This table collects calculated values of density and volume per atom for 10 crystals of space group P4/mmm that contain chlorine. The calculations used PBE as implemented in VASP. No calculation enters the mean atomic mass. It is derived from the formula of each crystal.

| crystal | mean atomic mass (u) | density (g/cm³) | volume per atom (Å³) |
|---|---|---|---|
| PrWCl2 | 99 | 6.829 | 24.1 |
| TiCl2F | 34 | 2.672 | 21.4 |
| Hg3PdBr3Cl2 | 113 | 5.535 | 34.0 |
| Si2Cl | 31 | 2.348 | 21.6 |
| K2NaBCl6 | 32 | 2.049 | 26.3 |
| Nd3BeCl | 95 | 4.467 | 35.5 |
| RbHfCl5 | 63 | 4.234 | 24.7 |
| LaTlCl4 | 81 | 4.366 | 30.8 |
| ZnInCl4 | 54 | 3.767 | 23.7 |
| Be3B2Cl3 | 19 | 2.007 | 16.0 |

The volume per atom broadly follows the mean atomic mass. Compare PrWCl2 with K2NaBCl6. The mean atomic mass is 99 u for PrWCl2 and 32 u for K2NaBCl6. The volume per atom, however, is 24.1 Å³ for PrWCl2 and 26.3 Å³ for K2NaBCl6, so it is smaller for PrWCl2. The volume per atom ranges from 16.0 Å³ for Be3B2Cl3 to 35.5 Å³ for Nd3BeCl.

The volumes from PBE usually exceed the measured values slightly. This makes the calculated densities slightly too low.